### Values of density of states near the Fermi level and Fermi velocity in crystals of two elements

Below are calculated density of states near the Fermi level and Fermi velocity for 7 crystals of two elements. The values come from PW91+SOC calculations run in GPAW. Structure relaxation was done separately, with PBEsol, before these calculations. No calculation is involved in the mean atomic mass. It is fixed by the formula.

| crystal | mean atomic mass (u) | DOS within 0.2 eV of the Fermi level (states/eV per atom) | mean Fermi velocity (×10⁵ m/s) |
|---|---|---|---|
| CuAu (Pmmn) | 130.3 | 0.278 | 10.05 |
| Al3Ag (I4/mmm) | 47.2 | 0.329 | 13.38 |
| Al2Pt (CdI2 type) | 83.0 | 0.336 | 6.88 |
| AlPt (CsCl type) | 111.0 | 0.339 | 9.11 |
| WP (WC type) | 107.4 | 0.384 | 6.67 |
| MoP (WC type) | 63.5 | 0.392 | 6.16 |
| PtRu2 (CdI2 type) | 132.4 | 1.022 | 5.07 |

PtRu2 has the highest density of states near the Fermi level in the table (1.022 states/eV per atom), and CuAu has the lowest density of states near the Fermi level (0.278 states/eV per atom). Across the table, the Fermi velocity largely falls as the density of states near the Fermi level rises. The trend does not hold for Al3Ag compared with CuAu. With a density of states near the Fermi level of 0.329 states/eV per atom against 0.278 states/eV per atom, Al3Ag still has the higher Fermi velocity, 13.38 ×10⁵ m/s against 10.05 ×10⁵ m/s. Splitting the table into the 3 crystals that contain platinum and the rest gives mean densities of states near the Fermi level of 0.566 states/eV per atom and 0.346 states/eV per atom.